# The calculated density and mean nearest-neighbour distance of a set of crystals of four elements

Using PBEsol in VASP, we calculated the density and mean nearest-neighbour distance of 14 crystals of four elements, and the results are collected in the table below. The figure for mean atomic mass is no product of the calculations: the formula fixes it.

| crystal | structure | density (g/cm³) | mean nearest-neighbour distance (Å) | mean atomic mass (u) |
|---|---|---|---|---|
| Li4MgGeO4 | C2/m | 3.4 | 1.9700 | 19 |
| Al2GaIn2N5 | Imm2 | 5.6 | 1.9486 | 42 |
| LaTiSnO6 | I-4 | 5.5 | 2.0047 | 45 |
| Zn2GeSnN4 | Pc | 6.4 | 1.9455 | 47 |
| Ca2HfSnO6 | Amm2 | 5.9 | 2.0933 | 47 |
| Sr2ZrPbO6 | Amm2 | 6.4 | 2.1688 | 57 |
| Ba2LaCu3O6 | P4/mmm | 6.4 | 2.0990 | 58 |
| InAgW2O8 | P2 | 8.0 | 1.9135 | 60 |
| ZrNbMo2Si4 | Pmmm | 6.6 | 2.5653 | 61 |
| Ca4SbAsSe | P3m1 | 3.2 | 2.9198 | 62 |
| Ba2TaOsO6 | P4/mmm | 9.3 | 2.1544 | 74 |
| Hf2Si2PCl | P4mm | 8.0 | 2.6050 | 80 |
| TiTa2VC2 | P3m1 | 10.6 | 2.1161 | 81 |
| MgAg2GeTe4 | Ama2 | 5.5 | 2.6660 | 103 |

Where the mean atomic mass is higher, the mean nearest-neighbour distance is usually larger as well. The comparison of InAgW2O8 with LaTiSnO6 goes against the trend. With 60 u to 45 u, InAgW2O8 has the higher mean atomic mass, but with 1.9135 Å to 2.0047 Å, its mean nearest-neighbour distance is the smaller of the two. The mean nearest-neighbour distance spans the range from 1.9135 Å for InAgW2O8 to 2.9198 Å for Ca4SbAsSe.

Whether all of these crystals can be made is a question that calculations of this sort leave open. Some have never existed outside a computer.